**Table of lattice thermal conductivity at 300 K and birefringence for crystals of space group I-4**

Below are 16 crystals of space group I-4 with their lattice thermal conductivity at 300 K and birefringence. The values come from PBEsol calculations run in VASP 6.6.1.

```
crystal,lattice thermal conductivity at 300 K (W/(m K)),"birefringence, extraordinary less ordinary index"
Zr2SiGeO8,10.75,-0.037
Al2CdS4,6.65,-0.026
Sc2AlGaN4,33.24,-0.024
Al2CdSe4,4.44,-0.022
BPS4,16.34,-0.018
MgAl2GeN4,81.84,-0.013
LiBePS4,6.66,-0.003
Ga2CdS4,7.25,-0.001
AlAsO4,6.90,0.010
LiSiBO4,25.09,0.012
LiGeBO4,19.42,0.014
LiZnPS4,3.84,0.017
BAsO4,35.39,0.024
ZnGa2S4,12.83,0.024
LiSnBO4,8.36,0.028
LiAlGeO4,10.87,0.029
```

The birefringence is highest for LiAlGeO4, at 0.029, and lowest for Zr2SiGeO8, at -0.037. Sorted by birefringence, the crystals show no orderly pattern in their lattice thermal conductivities at 300 K. Replacing one element by the next one down its group raises the birefringence each time: LiSiBO4 0.012, LiGeBO4 0.014, LiSnBO4 0.028.